Listed here are 7 crystals of space group P-6m2 together with their shear modulus, elastic constant C11 and lattice parameter a, each value having been calculated at the HSE06 level in the unnamed code.

```json
[
  {"crystal": "LaAlGa", "shear modulus (GPa)": 56, "C11 (GPa)": 162.51, "a (Å)": 4.36},
  {"crystal": "Sr2NiCuAs2", "shear modulus (GPa)": 37, "C11 (GPa)": 132.59, "a (Å)": 4.16},
  {"crystal": "Ta3MoN4", "shear modulus (GPa)": 235, "C11 (GPa)": 673.26, "a (Å)": 5.83},
  {"crystal": "Sr2NiCuSb2", "shear modulus (GPa)": 29, "C11 (GPa)": 109.22, "a (Å)": 4.42},
  {"crystal": "V3MoN4", "shear modulus (GPa)": 295, "C11 (GPa)": 741.08, "a (Å)": 5.49},
  {"crystal": "Sr2NiCuP2", "shear modulus (GPa)": 43, "C11 (GPa)": 146.79, "a (Å)": 4.01},
  {"crystal": "NbRuGe", "shear modulus (GPa)": 99, "C11 (GPa)": 429.45, "a (Å)": 4.26}
]
```

At the upper end of the range of elastic constants C11 stands V3MoN4 with 741.08 GPa, and at the lower end Sr2NiCuSb2 with 109.22 GPa. Ordered by elastic constant C11, the crystals appear in exactly the same sequence as when ordered by shear modulus. The sequence Sr2NiCuP2 146.79 GPa, Sr2NiCuAs2 132.59 GPa, Sr2NiCuSb2 109.22 GPa shows the elastic constant C11 shrinking with each step down the group. A mean elastic constant C11 of 129.53 GPa is found for the 3 entries that contain nickel, against 501.57 GPa for the rest of the table.